A table of net spin moments per atom for crystals of space group Pmm2 that contain platinum

We begin with a table of 12 crystals of space group Pmm2 that contain platinum and their net spin moments per atom. The values come from calculations with LDA, carried out in SIESTA 5.4.2. Before these calculations, the structures had been relaxed with another method, PBEsol. Unlike the other columns, the mean atomic mass does not come from the calculations but from the formula of each crystal.

```
crystal      mean atomic mass (u)  net moment per atom (μB)
CoNi6Pt                      75.8                      0.73
FeNi6Pt                      75.4                      0.85
MnNi6Pt                      75.3                      0.89
MnFe2Pd4Pt5                 130.6                      1.08
Mn2Ni4PdPt                   80.8                      1.10
Fe2Ni2PdPt3                 115.1                      1.12
Fe2Ni4PdPt                   81.0                      1.17
Mn2FeNi4Pt                   74.4                      1.19
MnFe2Ni4Pt                   74.6                      1.39
Fe2NiPt                      91.4                      1.58
Fe2PdPt                     103.3                      1.58
Fe2CoPt                      91.4                      1.77
```

Knowing the net spin moment per atom of a crystal here tells us little about its mean atomic mass. The 9 crystals that contain iron have a mean net spin moment per atom of 1.30 μB, while the others average 0.91 μB. The net spin moment per atom of Fe2CoPt, 1.77 μB, is the largest in the table, while that of CoNi6Pt, 0.73 μB, is the smallest. A similar net spin moment per atom does not mean a similar mean atomic mass. Mn2Ni4PdPt (1.10 μB) and Fe2Ni2PdPt3 (1.12 μB) show this, with mean atomic masses of 80.8 u and 115.1 u.